### Results for crystals of space group Pbam that contain oxygen: volume per atom, lattice parameter b, band gap and lattice parameter c

The following table holds 6 crystals of space group Pbam that contain oxygen together with their volume per atom, lattice parameter b, band gap and lattice parameter c, all calculated by me with PBEsol in GPAW 26.7.0.

```
crystal   volume per atom (Å³)   b (Å)  band gap (eV)  c (Å)
Ta2O5                   17.369  11.988           2.92  3.566
Mg2SnO4                 11.143   9.813           2.92  3.073
Ca2SnO4                 12.933   9.668           2.86  3.264
Zn2SiO4                  9.160   9.361           2.31  2.782
Pb3O4                   16.567   9.894           0.93  3.435
Sr2Mn2O5                12.507  10.816           0.00  3.785
```

Crystals with a larger volume per atom mostly have a larger lattice parameter b as well. Not every pair follows this. For Ca2SnO4 the volume per atom is 12.933 Å³ and for Mg2SnO4 it is 11.143 Å³, so Ca2SnO4 has the larger volume per atom, yet the lattice parameter b of Ca2SnO4, 9.668 Å, is smaller than that of Mg2SnO4, 9.813 Å. The volume per atom ranges from 9.160 Å³ for Zn2SiO4 up to 17.369 Å³ for Ta2O5.